I ran LDA calculations in FLEUR MaX-R8.1 for 12 crystals of two elements, and the table collects their densities of states near the Fermi level. I used structures that had already been relaxed with r2SCAN. The mean atomic mass needs no calculation and follows directly from each formula.

```
crystal  structure  DOS within 0.2 eV of the Fermi level (states/eV per atom)  mean atomic mass (u)
NbSi2       I4/mmm                                                      0.322                  49.7
AlAg          P2/m                                                      0.333                  67.4
CdCu5       P6/mmm                                                      0.343                  71.7
Al4Cu       I4/mmm                                                      0.344                  34.3
NiCu3         Cmmm                                                      0.538                  62.3
CuPt          P3m1                                                      0.555                 129.3
Mn2B        I4/mcm                                                      0.816                  40.2
TiAl        P4/mmm                                                      0.949                  37.4
NiMo        P4/mmm                                                      1.070                  77.3
Co7Ni2       P-31m                                                      1.094                  58.9
TiPd          Pmma                                                      1.208                  77.1
V3Ni         Pm-3n                                                      1.508                  52.9
```

In this set, density of states near the Fermi level and mean atomic mass do not seem to be related in any clear way. For the crystals that contain copper, 4 in all, the density of states near the Fermi level averages 0.445 states/eV per atom. For the remaining ones it averages 0.912 states/eV per atom.